A survey of crystals of space group P-6m2 by calculated elastic constant C33 and bulk modulus

For 12 crystals of space group P-6m2, the elastic constant C33 and bulk modulus listed here were calculated with PBEsol, using GPAW.

<table>
<tr><th>crystal</th><th>C33 (GPa)</th><th>bulk modulus (GPa)</th></tr>
<tr><td>ZrMoN2</td><td>611</td><td>297.29</td></tr>
<tr><td>TaRuGe</td><td>422</td><td>239.54</td></tr>
<tr><td>VRuGe</td><td>397</td><td>222.31</td></tr>
<tr><td>NbRuGe</td><td>393</td><td>228.44</td></tr>
<tr><td>Fe3Ge2</td><td>347</td><td>165.94</td></tr>
<tr><td>Au3Pd</td><td>246</td><td>178.06</td></tr>
<tr><td>Al2CuAg</td><td>214</td><td>114.44</td></tr>
<tr><td>Mg2BrCl3</td><td>136</td><td>35.66</td></tr>
<tr><td>Y4P2Se3</td><td>123</td><td>62.32</td></tr>
<tr><td>Y4As2Se3</td><td>117</td><td>60.86</td></tr>
<tr><td>Sr2AgPtAs2</td><td>83</td><td>68.63</td></tr>
<tr><td>In3Br2Cl</td><td>42</td><td>18.24</td></tr>
</table>

A higher elastic constant C33 is, for the most part, accompanied by a higher bulk modulus. One exception is Mg2BrCl3: its elastic constant C33 is higher than that of Sr2AgPtAs2 (136 GPa against 83 GPa), yet its bulk modulus, 35.66 GPa, is lower than that of Sr2AgPtAs2, 68.63 GPa. Down the series VRuGe 397 GPa, NbRuGe 393 GPa, TaRuGe 422 GPa, the elastic constant C33 neither rises nor falls all the way. Between In3Br2Cl and ZrMoN2 lies the full spread in elastic constant C33, from 42 GPa to 611 GPa.